Work function, density of states near the Fermi level and mean nearest-neighbour distance of films with (010) faces that contain silicon

We ran PBE calculations in VASP 6.6.1 for 10 films with (010) faces that contain silicon. The table shows the resulting work function, density of states near the Fermi level and mean nearest-neighbour distance.

| crystal | crystal structure | film | work function (eV) | DOS within 0.2 eV of the Fermi level (states/eV per atom) | mean nearest-neighbour distance (Å) |
|---|---|---|---|---|---|
| NiPtSi2(010) | – | 12 Å, Pt at the surface | 4.702 | 0.51 | 2.34 |
| Pt2SiGe(010) | Pmc2_1 | 12.1 Å | 4.623 | 0.45 | 2.42 |
| NiSi(010) | Pnma | 8.5 Å | 4.815 | 0.39 | 2.27 |
| ScNiSi(010) | Pnma | 6.0 Å | 4.176 | 0.65 | 2.47 |
| ZrHfSi2(010) | Pmc2_1 | 15.9 Å | 3.864 | 0.59 | 2.58 |
| PdPtSi2(010) | Pmc2_1 | 18.2 Å | 4.775 | 0.42 | 2.43 |
| Ti2PdPtSi4(010) | – | 13 Å, Pd at the surface | 4.470 | 0.51 | 2.50 |
| PtSi(010) | Pnma | 5.5 Å | 4.810 | 0.40 | 2.40 |
| NiPdSi2(010) | Pmn2_1 | 10.9 Å | 4.743 | 0.35 | 2.35 |
| Ti2NiPtSi4(010) | – | 13 Å, Ni at the surface | 4.611 | 0.58 | 2.46 |

Compare the mean nearest-neighbour distance and work function columns. Mostly, where the mean nearest-neighbour distance is larger, the work function is smaller. Take PdPtSi2(010) and NiPtSi2(010). The mean nearest-neighbour distance of PdPtSi2(010) is larger (2.43 Å vs. 2.34 Å), but its work function is larger (4.775 eV vs. 4.702 eV). This goes against the trend. The mean nearest-neighbour distance spans from 2.27 Å for NiSi(010) to 2.58 Å for ZrHfSi2(010).